We calculated the maximum atomic spin moments for 8 crystals of space group Pnma with r2SCAN in GPAW. The results are given in the table. Only the mean atomic mass was independent of the calculations, being fixed by the formula of each crystal.

| crystal | max. spin moment of an atom (μB) | mean atomic mass (u) |
|---|---|---|
| AlCo | 0.997 | 42.96 |
| Co2Ge | 1.209 | 63.50 |
| Co2B | 1.436 | 42.89 |
| MnP | 1.825 | 42.96 |
| YCrO3 | 2.698 | 37.78 |
| CaMnO3 | 2.770 | 28.60 |
| CrHO2 | 2.774 | 21.25 |
| ZrCrO3 | 3.420 | 38.24 |

As a rule, though not without exceptions, the crystals with the larger maximum atomic spin moment were those with the lower mean atomic mass. For ZrCrO3 compared with CaMnO3, the tendency was reversed. The maximum atomic spin moment was 3.420 μB against 2.770 μB, while the mean atomic mass was 38.24 u against 28.60 u, so ZrCrO3 had the larger maximum atomic spin moment and still the higher mean atomic mass.